The effective hole mass, band gap and effective electron mass of 6 crystals that contain oxygen are shown below. They were computed with CP2K 2026.2 at the PBEsol level. Structure relaxation was done earlier, with LDA. Unlike the other values, the mean atomic mass follows directly from the formula.

```
crystal    structure  mean atomic mass (u)  hole mass (mₑ)  band gap (eV)  electron mass (mₑ)
ZrGeO4          Pmmn                    38             1.7          1.352                 0.3
Ba2TiSnO6     P4/mmm                    54             1.0          2.503                 0.4
SiGeO4          P2_1                    27             2.4          4.217                 0.5
Ta3SbO10        Pmm2                    59             1.9          1.288                 0.6
VInPb2O6        Amm2                    68             0.5          1.993                 1.2
ScVPb2O6        Amm2                    61             0.5          1.706                 1.4
```

Most crystals with a larger effective electron mass also show a higher mean atomic mass. Compare SiGeO4 and ZrGeO4. The effective electron mass is 0.5 mₑ for SiGeO4 and 0.3 mₑ for ZrGeO4. The mean atomic mass is 27 u for SiGeO4 and 38 u for ZrGeO4. So SiGeO4 has the larger effective electron mass but the lower mean atomic mass. ScVPb2O6 has the largest effective electron mass in the table (1.4 mₑ). The smallest belongs to ZrGeO4 (0.3 mₑ).